Calculated minimum optical phonon frequency, elastic constant C44, formation energy and maximum zone-centre phonon frequency without LO shift for crystals of space group R-3m that contain carbon

This update covers 10 crystals of space group R-3m that contain carbon, with the minimum optical phonon frequency, elastic constant C44, formation energy and maximum zone-centre phonon frequency without LO shift of each calculated with MACE-MPA-0 in MACE.

| crystal | min. optical phonon at Γ (cm⁻¹) | C44 (GPa) | formation energy (eV/atom) | max. phonon at Γ, no LO shift (cm⁻¹) |
|---|---|---|---|---|
| Hf4WC5 | 73 | 223.9 | -0.82 | 685.0 |
| In2CO | -146 | 8.4 | 0.03 | 399.1 |
| Zr2CO | 138 | 98.5 | -1.84 | 531.2 |
| Zr2Ti2CN3 | 118 | 165.3 | -1.53 | 581.0 |
| Nb5C2N3 | -53 | 81.6 | -0.80 | 533.1 |
| Ti2CO | 185 | 100.7 | -1.88 | 555.9 |
| Ta2V2WC5 | -32 | 207.6 | -0.38 | 640.4 |
| Hf2CO | 95 | 93.0 | -1.88 | 453.5 |
| Zr2Ta3C5 | 83 | 224.0 | -0.76 | 656.0 |
| Hf2BC | 111 | 150.6 | -0.70 | 539.1 |

On the whole, the elastic constant C44 follows the maximum zone-centre phonon frequency without LO shift upward, although some crystals may not fit the trend. A case that breaks the pattern is Hf4WC5 next to Zr2Ta3C5. Its maximum zone-centre phonon frequency without LO shift is higher, 685.0 cm⁻¹ compared with 656.0 cm⁻¹, and still its elastic constant C44 is lower, 223.9 GPa compared with 224.0 GPa. If we take only the 4 crystals that contain oxygen, their mean elastic constant C44 is 75.2 GPa, while the rest of the table averages 175.5 GPa. In the table above, a negative frequency stands for an imaginary one. Any imaginary frequency means the structure is not stable in this form.